For 8 crystals that contain iron, the extinction coefficient at 193 nm and net spin moment per atom were calculated with r2SCAN, using VASP 6.6.1. The results are given in the table below.

| crystal | structure | extinction coefficient at 193 nm | net moment per atom (μB) |
|---|---|---|---|
| TiFeO3 | R-3 | 1.2 | 0.800 |
| Ti2FeNiO6 | R3 | 1.5 | 0.600 |
| FeNi6Sn | P4/mmm | 2.0 | 0.710 |
| Fe2CoSi | F-43m | 1.8 | 1.305 |
| Mn2FeNiO6 | R3 | 1.5 | 1.200 |
| Fe2CoGe | F-43m | 2.0 | 1.476 |
| Fe4Co2SiGe | Pmn2_1 | 1.9 | 1.395 |
| TaFePb2O6 | P4/mmm | 1.9 | 0.484 |

No consistent pattern links the net spin moment per atom to the extinction coefficient at 193 nm here. Splitting the table by whether the crystals contain oxygen gives 4 crystals with a mean extinction coefficient at 193 nm of 1.5, and a mean of 1.9 for the rest.